# Density and mean nearest-neighbour distance in crystals that contain chromium

For 9 crystals that contain chromium, density and mean nearest-neighbour distance were calculated with PBEsol, using VASP 6.6.1. The table gives the results. The mean atomic mass is not a calculated result. It follows from the formula.

```
crystal            density (g/cm³)  mean nearest-neighbour distance (Å)  mean atomic mass (u)
KCrO2 (R-3m)                   4.3                               2.1733                  30.8
Cr2S3O3 (Cmmm)                 3.2                               1.9470                  31.0
CrSeO4 (C2/c)                  3.5                               1.7308                  32.5
Cr4AlGeC2 (P-6m2)              6.4                               2.1132                  41.5
CrWO6 (Pmm2)                   5.2                               1.7389                  41.5
Cr2CuS4 (P2/m)                 4.5                               2.3548                  42.3
CrRe2MoO12 (P4mm)              5.7                               1.7957                  44.5
CrGeTe2 (Pnnm)                 6.5                               2.8354                  95.0
Cr3TlTe3 (P6_3/m)              7.9                               2.6615                 106.2
```

The density ranges from 3.2 g/cm³ for Cr2S3O3 to 7.9 g/cm³ for Cr3TlTe3. Sorting by density brings out a trend. A higher density generally means a higher mean atomic mass.

Against the trend, Cr4AlGeC2 has a higher density than Cr2CuS4, 6.4 g/cm³ against 4.5 g/cm³, and a mean atomic mass that is lower, 41.5 u against 42.3 u. Despite heavier atoms, Cr2CuS4 is the less dense one. Its volume per atom is 15.65 Å³, compared with 10.82 Å³ in Cr4AlGeC2, and since density is mean atomic mass divided by volume per atom, that settles it.